Crystals of space group P-4m2, calculated maximum zone-centre phonon frequency without LO shift, lattice thermal conductivity at 300 K and bulk modulus

Each row gives maximum zone-centre phonon frequency without LO shift, lattice thermal conductivity at 300 K and bulk modulus for one of 6 crystals of space group P-4m2. The numbers were calculated with PET-MAD-S 1.6, using UPET 0.3.1.

| crystal | max. phonon at Γ, no LO shift (cm⁻¹) | lattice thermal conductivity at 300 K (W/(m K)) | bulk modulus (GPa) |
|---|---|---|---|
| GaAlP2 | 428.8 | 48.8 | 79.5 |
| MgZnO2 | 544.5 | 41.0 | 133.7 |
| InBN2 | 903.3 | 30.6 | 221.0 |
| YGaN2 | 614.0 | 30.2 | 139.9 |
| AlInAs2 | 349.0 | 25.6 | 62.8 |
| Al2GaInSb4 | 322.1 | 15.6 | 48.0 |

The maximum zone-centre phonon frequency without LO shift and the bulk modulus put the crystals in the same order, without exception.